For 6 point defects in crystals that contain lanthanum we calculated the maximum atomic spin moment and gap between filled and empty levels with RPBE, using SIESTA. The results are collected in the table below. The crystal structures used in these calculations had previously been relaxed with PBEsol.

```
crystal    crystal structure                             defect  max. spin moment of an atom (μB)  gap between filled and empty levels (eV)
La3FeO6                   R3                            16.7% N                               3.1                                      0.85
La2SiO5               P2_1/c         Sb-doped, cell of 32 atoms                               0.3                                      0.64
LaYNb2O8                  C2  Li interstitial, cell of 25 atoms                               0.3                                      0.00
LaH2F                 P6/mmm        F vacancy, cell of 31 atoms                               0.4                                      0.62
La2TiBiO6                 R3         Zr-doped, cell of 40 atoms                               0.5                                      0.61
LaCuSeO               P4/nmm         Ti-doped, cell of 32 atoms                               0.8                                      0.81
```

Values of the gap between filled and empty levels range from 0.00 eV for the Li interstitial in LaYNb2O8 to 0.85 eV for La3FeO6 with 16.7% N. Crystals with a larger gap between filled and empty levels generally have a larger maximum atomic spin moment as well. Sb-doped La2SiO5 and Zr-doped La2TiBiO6 depart from this pattern: with 0.64 eV against 0.61 eV, Sb-doped La2SiO5 has the larger gap between filled and empty levels, yet its maximum atomic spin moment of 0.3 μB is smaller than the 0.5 μB found for Zr-doped La2TiBiO6.